**Density of states near the Fermi level, minimum optical phonon frequency and mean nearest-neighbour distance computed for crystals of two elements**

Values of density of states near the Fermi level, minimum optical phonon frequency and mean nearest-neighbour distance for 9 crystals of two elements follow. They were calculated with LDA in CP2K 2026.2.

```
crystal	DOS within 0.2 eV of the Fermi level (states/eV per atom)	min. optical phonon at Γ (cm⁻¹)	mean nearest-neighbour distance (Å)
YGa2 (P6/mmm)	0.405	-26.73	2.6212
AgSn (P-3m1)	0.419	15.75	2.8942
NiSn (Pnma)	0.270	79.46	2.4732
NiBi (NiAs type)	0.636	97.52	2.6061
Ni3P (Cu3Au type)	0.940	141.73	2.4172
Ni3Sb (Cu3Au type)	0.872	145.66	2.5854
FeP (NiAs type)	0.847	156.00	2.2474
MoP (NiAs type)	0.413	182.71	2.4309
FeNi (P4/mmm)	0.601	214.78	2.4432
```

In most cases a crystal with a larger mean nearest-neighbour distance has a lower minimum optical phonon frequency. FeNi is an exception: its mean nearest-neighbour distance is larger than that of Ni3P (2.4432 Å against 2.4172 Å), yet its minimum optical phonon frequency is higher (214.78 cm⁻¹ against 141.73 cm⁻¹). Imaginary frequencies are listed as negative numbers. Where one appears, the structure is not stable in this form.